## Degree of spin polarisation near the Fermi level and net spin moment per atom of crystals of space group P3m1

For 14 crystals of space group P3m1, the degree of spin polarisation near the Fermi level and net spin moment per atom were calculated with LDA, using FLEUR, and the results are collected in the following table. Before the present calculations, all structures were relaxed with PBEsol.

```
crystal,degree of spin polarisation (%),net moment per atom (μB)
MnFe2CoGe2,69,0.7
MnFePt,8,1.9
MnCoRu2Ge2,69,0.7
FeCoPt,43,1.5
Fe2Co5Pt3,39,1.3
Co5CuPt2,58,1.1
Co5CuAg2,60,1.0
CoNiPd2,66,0.8
Fe2Co5Pd3,36,1.3
NiAuPd2,59,0.3
MnFePd,4,2.0
CoNiCu,66,0.7
InCoAu2,63,0.4
FeNiPt,52,1.2
```

- In general, a higher degree of spin polarisation near the Fermi level goes together with a smaller net spin moment per atom.
- Compare CoNiPd2 with NiAuPd2. The degree of spin polarisation near the Fermi level is higher for CoNiPd2 (66 %, against 59 %), while the net spin moment per atom of CoNiPd2 is larger (0.8 μB, against 0.3 μB).
- Co5CuAg2 (degree of spin polarisation near the Fermi level 60 %, net spin moment per atom 1.0 μB) and NiAuPd2 (degree of spin polarisation near the Fermi level 59 %, net spin moment per atom 0.3 μB) agree closely in the first property and differ clearly in the second.